### Calculated basal-plane Drude plasma energy, product of resistivity and mean free path and formation energy across crystals of space group P4/mmm

We calculated the basal-plane Drude plasma energy, product of resistivity and mean free path and formation energy of 10 crystals of space group P4/mmm. The method was PBEsol, and the program was the unnamed code. The results fill the table below. The mean atomic mass is bookkeeping. It follows from the formula of each crystal.

<table>
<tr><th>crystal</th><th>basal-plane Drude plasma energy (eV)</th><th>resistivity × mean free path (×10⁻¹⁶ Ω m²)</th><th>formation energy (eV/atom)</th><th>mean atomic mass (u)</th></tr>
<tr><td>HfTiGe2</td><td>2.48</td><td>33.58</td><td>-0.559</td><td>92.90</td></tr>
<tr><td>ZrTiC2</td><td>3.32</td><td>26.05</td><td>-0.833</td><td>40.78</td></tr>
<tr><td>Al2PtRu</td><td>4.72</td><td>19.81</td><td>-0.930</td><td>87.53</td></tr>
<tr><td>ZrVGe2</td><td>3.00</td><td>15.61</td><td>-0.258</td><td>71.86</td></tr>
<tr><td>ZrVSi2</td><td>3.40</td><td>13.39</td><td>-0.250</td><td>49.58</td></tr>
<tr><td>Zr2TiIn</td><td>4.36</td><td>11.94</td><td>-0.177</td><td>86.28</td></tr>
<tr><td>ZrVC2</td><td>4.16</td><td>10.45</td><td>-0.509</td><td>41.55</td></tr>
<tr><td>AlRu2Mo</td><td>4.31</td><td>10.27</td><td>-0.264</td><td>81.27</td></tr>
<tr><td>Al2CuRu3</td><td>6.55</td><td>6.03</td><td>-0.238</td><td>70.12</td></tr>
<tr><td>Ru4SiGe</td><td>7.21</td><td>5.17</td><td>0.093</td><td>84.17</td></tr>
</table>

The product of resistivity and mean free path ranges from 5.17 ×10⁻¹⁶ Ω m² for Ru4SiGe up to 33.58 ×10⁻¹⁶ Ω m² for HfTiGe2. Crystals with a higher basal-plane Drude plasma energy mostly have a smaller product of resistivity and mean free path. The rule is not strict, though.

The tendency does not hold for Al2PtRu and ZrVC2. With 4.72 eV against 4.16 eV, Al2PtRu has the higher basal-plane Drude plasma energy, but with 19.81 ×10⁻¹⁶ Ω m² against 10.45 ×10⁻¹⁶ Ω m², its product of resistivity and mean free path is larger. The product of resistivity and mean free path climbs steadily in the series ZrVC2 10.45 ×10⁻¹⁶ Ω m², ZrVSi2 13.39 ×10⁻¹⁶ Ω m², ZrVGe2 15.61 ×10⁻¹⁶ Ω m². Each step replaces one element with the next one down the same group.